## Germanium-doped crystals: change in volume per atom and substitution energy

This brief covers 10 germanium-doped crystals. Their change in volume per atom and substitution energy were calculated with HSE06, run in VASP 6.6.1.

| crystal | crystal structure | defect | change in volume (%) | substitution energy (eV) |
|---|---|---|---|---|
| B | R-3m | Ge-doped, cell of 48 atoms | 3.2 | 4.884 |
| La2O3 | P-3m1 | Ge-doped, cell of 30 atoms | 5.1 | 8.232 |
| Zn2Si2As3P | C2 | Ge-doped, cell of 32 atoms | 1.1 | 1.856 |
| SiN2 | Pa-3 | Ge-doped, cell of 24 atoms | 2.0 | 2.741 |
| SiC | P3m1 | Ge-doped, cell of 70 atoms | 2.3 | 4.599 |
| SiS2 | I-42d | Ge-doped, cell of 48 atoms | 0.6 | 0.979 |
| MgSe | zinc blende | Ge-doped, cell of 54 atoms | 0.7 | 3.279 |
| ZnS | P6_3mc | Ge-doped, cell of 32 atoms | 2.9 | 2.766 |
| BaSi2 | P4_332 | Ge-doped, cell of 48 atoms | 0.3 | -0.174 |
| Cu2HgSiTe4 | I-42m | Ge-doped, cell of 40 atoms | 0.3 | 0.055 |

On the whole, the change in volume per atom rises with the substitution energy. Ge-doped MgSe and Ge-doped SiN2 run against this: Ge-doped MgSe has the higher substitution energy (3.279 eV against 2.741 eV), yet its change in volume per atom is smaller, 0.7 % against 2.0 %. The mean substitution energy is 1.676 eV over the 6 crystals that contain silicon and 4.790 eV over the remainder.